**Table of maximum gap near the Fermi level and maximum atomic spin moment for point defects in crystals that contain zinc**

Calculations with r2SCAN+rVV10 in the unnamed code give the maximum gap near the Fermi level and maximum atomic spin moment of 9 point defects in crystals that contain zinc. The table collects the results. The crystal structures had been relaxed beforehand with r2SCAN.

| crystal | crystal structure | defect | max. gap near the Fermi level (eV) | max. spin moment of an atom (μB) |
|---|---|---|---|---|
| Cu2ZnSnS4 | I-42m | Fe-doped, cell of 32 atoms | 0.221 | 3.586 |
| ZnAl3GaCdO8 | R3m | Al vacancy, cell of 27 atoms | 2.589 | 0.536 |
| Mg2ZnHgO4 | Amm2 | Zn vacancy, cell of 31 atoms | 1.181 | 0.336 |
| ZnSe | zinc blende | close pair of Fe dopants, cell of 54 atoms | 0.683 | 3.441 |
| MgZnO2 | P3m1 | Zn vacancy (site 3 of 3), cell of 47 atoms | 3.093 | 0.276 |
| ZnWO4 | P2/c | N-doped, cell of 24 atoms | 1.826 | 0.560 |
| MgZn4O5 | I4/mmm | Cu-doped, cell of 50 atoms | 0.692 | 0.662 |
| ZnTe | zinc blende | Ru-doped, cell of 32 atoms | 0.701 | 1.466 |
| ZnF2 | Pbcn | F vacancy, cell of 23 atoms | 2.740 | 0.057 |

The maximum atomic spin moment reaches its maximum for Fe-doped Cu2ZnSnS4 and its minimum for the F vacancy in ZnF2. The two values are 3.586 μB and 0.057 μB. The maximum atomic spin moment and the maximum gap near the Fermi level tend to move in opposite directions. Where the maximum atomic spin moment is larger, the maximum gap near the Fermi level is mostly smaller.

Compare the Al vacancy in ZnAl3GaCdO8 and the Zn vacancy in Mg2ZnHgO4. The maximum atomic spin moment of the Al vacancy in ZnAl3GaCdO8 is larger, at 0.536 μB against 0.336 μB. Yet its maximum gap near the Fermi level is larger: 2.589 eV against 1.181 eV. We may divide the table into two groups. The 5 crystals that contain oxygen have a mean maximum atomic spin moment of 0.474 μB. The others have one of 2.137 μB.